Listed here are 8 films with (001) faces together with their mean nearest-neighbour distance and minimum direct gap, as calculated in SIESTA 5.4.2 at the PBEsol level.

```json
[
  {"crystal": "SnO2(001)", "crystal structure": "rutile", "film": "6.4 Å", "mean nearest-neighbour distance (Å)": 2.017, "minimum direct gap (eV)": 0.554},
  {"crystal": "AgCl(001)", "crystal structure": "rock salt", "film": "10.9 Å", "mean nearest-neighbour distance (Å)": 2.685, "minimum direct gap (eV)": 2.174},
  {"crystal": "Ba2TiO4(001)", "crystal structure": "I4/mmm", "film": "6.7 Å", "mean nearest-neighbour distance (Å)": 2.196, "minimum direct gap (eV)": 1.883},
  {"crystal": "CdSb(001)", "crystal structure": "Pbca", "film": "8.7 Å", "mean nearest-neighbour distance (Å)": 2.804, "minimum direct gap (eV)": 0.844},
  {"crystal": "PbF2(001)", "crystal structure": "P4_12_12", "film": "6.0 Å", "mean nearest-neighbour distance (Å)": 2.353, "minimum direct gap (eV)": 4.214},
  {"crystal": "CsReO4(001)", "crystal structure": "I4_1/amd", "film": "7.3 Å", "mean nearest-neighbour distance (Å)": 1.949, "minimum direct gap (eV)": 4.300},
  {"crystal": "Ta2O5(001)", "crystal structure": "C2/c", "film": "13.4 Å", "mean nearest-neighbour distance (Å)": 1.877, "minimum direct gap (eV)": 2.751},
  {"crystal": "NaF(001)", "crystal structure": "rock salt", "film": "9.3 Å", "mean nearest-neighbour distance (Å)": 2.317, "minimum direct gap (eV)": 6.068}
]
```

In this table there is no clear relation between the mean nearest-neighbour distance and the minimum direct gap. The mean nearest-neighbour distance ranges from 1.877 Å for Ta2O5(001) to 2.804 Å for CdSb(001).